This table holds calculated minimum direct gap and electron affinity for 15 films that contain antimony. The calculations used PBEsol as implemented in VASP 6.6.1. Geometries come from an earlier relaxation with PBE.

| crystal | crystal structure | film | minimum direct gap (eV) | electron affinity (eV) |
|---|---|---|---|---|
| B2SbAs(11-20) | P3m1 | 7.1 Å | 1.1 | 4.28 |
| BiSbTe2S(010) | C2/m | 8.4 Å | 1.0 | 4.10 |
| In4SbAsP2(010) | Cm | 10.9 Å | 0.7 | 4.24 |
| AlGaSbAs(11-20) | P3m1 | 4.2 Å | 1.6 | 3.79 |
| In2SbAs(110) | – | 9 Å, As at the surface | 0.6 | 4.22 |
| GaAlSb2(11-20) | R3m | 13.2 Å | 0.7 | 4.07 |
| Al2Ga2SbAs3(11-20) | R3m | 10.4 Å | 0.9 | 4.35 |
| In3SbP2(100) | I-4m2 | 6.6 Å | 0.6 | 4.54 |
| CdSb(010) | Pbca | 8.4 Å | 0.8 | 3.95 |
| Al2SbAs(11-20) | R3m | 8.5 Å | 1.3 | 4.22 |
| Al5SbAs3P(010) | Imm2 | 4.1 Å | 1.4 | 3.74 |
| PbSb2O6(11-20) | P-31m | 10.8 Å | 2.2 | 5.02 |
| GaIn2SbAs2(100) | Imm2 | 8.8 Å | 0.8 | 4.04 |
| In2BSb2P(11-20) | P3m1 | 8.4 Å | 0.6 | 4.31 |
| Li3Sb(110) | Fm-3m | 9.3 Å | 0.9 | 2.93 |

The mean minimum direct gap is 0.7 eV among the 5 crystals that contain indium and 1.2 eV among the others. The electron affinity and the minimum direct gap show no consistent connection here.